# Computed effective electron mass and band gap for a set of crystals that contain chlorine

For 12 crystals that contain chlorine, the effective electron mass and band gap were calculated with PBEsol, using VASP 6.6.1. The results are given in the table below.

| crystal | structure | electron mass (mₑ) | band gap (eV) |
|---|---|---|---|
| Li4AsCl | R-3m | 0.21 | 0.333 |
| CsK2NaCl4 | Amm2 | 0.45 | 3.874 |
| Cs2AgSbCl6 | Fm-3m | 0.35 | 1.122 |
| LiAuCl2 | P4/mmm | 0.27 | 0.306 |
| Na3Li3I2Cl4 | P2/m | 0.40 | 2.957 |
| Li3AgCl4 | Pm-3m | 0.32 | 1.529 |
| BaPbCl6 | R-3m | 0.22 | 0.392 |
| Sr2SbCl | P3m1 | 0.28 | 1.188 |
| Cs2SnBr3Cl3 | R3m | 0.42 | 1.763 |
| SrSnNCl | R3m | 0.31 | 1.584 |
| RbAg3IBrCl2 | P4/mmm | 0.23 | 0.399 |
| Zn3Sb2S2Cl8 | C2/m | 0.72 | 2.545 |

- At the upper end of the band gap values is CsK2NaCl4, with 3.874 eV. At the lower end is LiAuCl2, with 0.306 eV.
- The effective electron mass and the band gap mostly move in the same direction. A crystal with a larger effective electron mass usually also has a larger band gap.
- One exception: Cs2AgSbCl6 has a larger effective electron mass than SrSnNCl (0.35 mₑ against 0.31 mₑ), while the band gap of Cs2AgSbCl6 is smaller (1.122 eV against 1.584 eV).
- Taking the 3 crystals that contain caesium as one group, their mean band gap is 2.253 eV. The remaining crystals have a mean of 1.248 eV.

The calculations do not establish that every crystal here can be made, and a few exist only on paper.